Calculated minimum direct gaps of crystals that contain nitrogen

For 10 crystals that contain nitrogen, the minimum direct gaps were calculated with r2SCAN+rVV10. The calculations were run in VASP, and the results are collected in the table. Prior to these calculations, the structures were relaxed with r2SCAN. No calculation is needed for the mean atomic mass, which is given by the formula.

```json
[
  {"crystal": "In6P5N", "structure": "P31m", "mean atomic mass (u)": 71, "minimum direct gap (eV)": 0.321},
  {"crystal": "Sc4InN5", "structure": "R-3m", "mean atomic mass (u)": 36, "minimum direct gap (eV)": 1.781},
  {"crystal": "Y3Sc4N7", "structure": "Cm", "mean atomic mass (u)": 39, "minimum direct gap (eV)": 1.068},
  {"crystal": "AlGa4P4N", "structure": "R3m", "mean atomic mass (u)": 44, "minimum direct gap (eV)": 0.582},
  {"crystal": "YSc3InN5", "structure": "R3m", "mean atomic mass (u)": 41, "minimum direct gap (eV)": 1.699},
  {"crystal": "LaZrNO2", "structure": "I2_12_12_1", "mean atomic mass (u)": 55, "minimum direct gap (eV)": 2.847},
  {"crystal": "Y2Sc2InN5", "structure": "Immm", "mean atomic mass (u)": 45, "minimum direct gap (eV)": 1.120},
  {"crystal": "CsN3", "structure": "P4/mmm", "mean atomic mass (u)": 44, "minimum direct gap (eV)": 4.198},
  {"crystal": "Sc3AlIn3N7", "structure": "Cm", "mean atomic mass (u)": 43, "minimum direct gap (eV)": 1.746},
  {"crystal": "Sc2InN3", "structure": "P-3m1", "mean atomic mass (u)": 41, "minimum direct gap (eV)": 2.472}
]
```

The largest minimum direct gap in the table is found for CsN3 (4.198 eV), the smallest for In6P5N (0.321 eV). Between mean atomic mass and minimum direct gap, no clear connection can be made out for these crystals.